This table collects calculated mean nearest-neighbour distance and formation energy for 10 crystals of space group R32, obtained with PBEsol as implemented in VASP. No calculation is needed for the mean atomic mass, which is determined by the formula.

| crystal | mean nearest-neighbour distance (Å) | formation energy (eV/atom) | mean atomic mass (u) |
|---|---|---|---|
| Cr6Ge5P | 2.359 | −0.0611 | 59 |
| CrAlWN3 | 2.053 | −0.6976 | 51 |
| AlBiO3 | 2.017 | −1.9815 | 57 |
| Zn5Be | 2.585 | 0.0856 | 56 |
| GaInSe3 | 2.613 | −0.4291 | 84 |
| Mg3Zn3Se5O | 2.341 | −0.9084 | 57 |
| CdPbO3 | 2.197 | −1.0126 | 74 |
| Si5Sn | 2.612 | 0.3487 | 43 |
| YAlS3 | 2.488 | −1.5058 | 42 |
| GaFeO3 | 1.916 | −1.5173 | 35 |

- For formation energy, the extremes are Si5Sn with 0.3487 eV/atom and AlBiO3 with −1.9815 eV/atom.
- Where the formation energy is higher, the mean nearest-neighbour distance is in most cases larger too.
- Compared with YAlS3, CrAlWN3 has the higher formation energy (−0.6976 eV/atom against −1.5058 eV/atom), but its mean nearest-neighbour distance, 2.053 Å, is smaller than the 2.488 Å of YAlS3.
- For YAlS3 and GaFeO3, the formation energy is nearly identical (−1.5058 eV/atom, −1.5173 eV/atom), while the mean nearest-neighbour distance is 2.488 Å and 1.916 Å respectively.
- Taking only the 4 crystals that contain oxygen, the mean formation energy comes to −1.3550 eV/atom. The remaining crystals give −0.3765 eV/atom.